### Calculated net spin moment per atom, volume per atom and formation energy for crystals of space group P4_2/nmc

Below are the net spin moment per atom, volume per atom and formation energy for 7 crystals of space group P4_2/nmc. All values were calculated with PBE+U using VASP.

```
crystal     net moment per atom (μB)  volume per atom (Å³)  formation energy (eV/atom)
Na4Li2MnO4                     0.455                  12.7                       -1.71
EuIr4C4                        0.773                  15.1                        0.73
EuIr4P4                        0.786                  16.2                       -0.48
CoCu6O4                        0.000                  12.1                       -0.60
GdMn4B4                        0.203                  10.4                       -0.34
FeCu6O4                        0.364                  12.4                       -0.63
Li2FeCu4O4                     0.364                  10.9                       -1.06
```

At the top of the range of volume per atom is EuIr4P4 with 16.2 Å³. At the bottom is GdMn4B4 with 10.4 Å³. A larger net spin moment per atom mostly goes with a larger volume per atom in this table. GdMn4B4 goes against this tendency. Its net spin moment per atom is larger than that of CoCu6O4 (0.203 μB against 0.000 μB), yet its volume per atom, 10.4 Å³, is smaller than the 12.1 Å³ of CoCu6O4. A mean volume per atom of 12.0 Å³ is found for the 4 crystals that contain oxygen, and one of 13.9 Å³ for the others.